Table of elastic constant C13, Poisson's ratio, longitudinal speed of sound and Young's modulus: crystals of two elements

Below are elastic constant C13, Poisson's ratio, longitudinal speed of sound and Young's modulus for 6 crystals of two elements. The values come from PET-OMAD-S calculations run in UPET.

```
crystal	structure	C13 (GPa)	Poisson's ratio	longitudinal speed of sound (km/s)	Young's modulus (GPa)
SrAs	P-62m	26.88	0.266	3.97	57.3
Ge11Pb3	R3m	32.16	0.307	3.53	57.9
PtSn	NiAs type	89.19	0.345	3.87	124.5
TiIn	P4/mmm	71.22	0.271	4.79	134.2
MgB2	P6/mmm	16.25	0.185	10.84	288.6
LuB2	P6/mmm	122.88	0.197	6.00	323.6
```

Mostly, the Poisson's ratio is lower in crystals whose longitudinal speed of sound is higher. Against the trend, PtSn has a higher longitudinal speed of sound than Ge11Pb3, 3.87 km/s against 3.53 km/s, and a Poisson's ratio that is higher, 0.345 against 0.307. 0.345 for PtSn is the highest Poisson's ratio listed. The lowest is 0.185, for MgB2.